**Overview of electron affinity, minimum direct gap, ionisation energy and surface energy for films with (100) faces**

For 16 films with (100) faces we calculated the electron affinity, minimum direct gap, ionisation energy and surface energy with r2SCAN in GPAW, and the results are in the table below.

| crystal | crystal structure | film | electron affinity (eV) | minimum direct gap (eV) | ionisation energy (eV) | surface energy (J/m²) |
|---|---|---|---|---|---|---|
| Ag3PS4(100) | Pmn2_1 | 11.3 Å | 3.67 | 2.14 | 5.8 | 0.3 |
| SnSiO4(100) | P-42_1m | 6.8 Å | 5.20 | 2.81 | 8.0 | 1.1 |
| Zn2CdSeS2(100) | I-4m2 | 5.9 Å | 3.69 | 2.25 | 5.9 | 0.5 |
| Na3BiO4(100) | I-42m | 7.9 Å | 4.99 | 1.15 | 6.1 | 0.8 |
| AlIn2Sb3(100) | I-4m2 | 9.2 Å | 3.84 | 1.09 | 4.9 | 0.5 |
| Hf2N2O(100) | C2/m | 17.7 Å | 2.61 | 2.52 | 5.0 | 1.9 |
| Al2BAsP2(100) | Imm2 | 5.5 Å | 5.12 | 0.64 | 5.6 | 1.1 |
| SiO2(100) | rutile | 12.6 Å | 3.32 | 5.66 | 9.0 | 1.3 |
| Cd2SeS(100) | P4/nmm | 4.0 Å | 4.20 | 1.18 | 5.4 | 0.5 |
| RbO(100) | Immm | 12.5 Å | 0.58 | 1.48 | 2.1 | 0.5 |
| TiO2(100) | rutile | 4.6 Å | 4.66 | 3.66 | 8.3 | 0.9 |
| K5Br2Cl3(100) | C2/m | 13.3 Å | 2.12 | 4.50 | 6.6 | 0.4 |
| SrBrF(100) | P4/nmm | 10.4 Å | 1.15 | 4.92 | 6.1 | 0.5 |
| Al2B3As5(100) | C2 | 8.2 Å | 3.90 | 0.89 | 4.8 | 1.5 |
| Cd5SeS4(100) | Imm2 | 8.3 Å | 4.20 | 1.99 | 6.2 | 0.4 |
| HfSnO4(100) | Cmmm | 16.9 Å | 5.69 | 2.10 | 7.7 | 1.2 |

There is a rough trend that the minimum direct gap is larger where the ionisation energy is higher. Na3BiO4(100) and Hf2N2O(100) do not follow this. The ionisation energy of Na3BiO4(100) is higher (6.1 eV versus 5.0 eV), but its minimum direct gap of 1.15 eV is smaller than the 2.52 eV of Hf2N2O(100). Of all crystals in the table, SiO2(100) has the highest ionisation energy (9.0 eV) and RbO(100) the lowest ionisation energy (2.1 eV).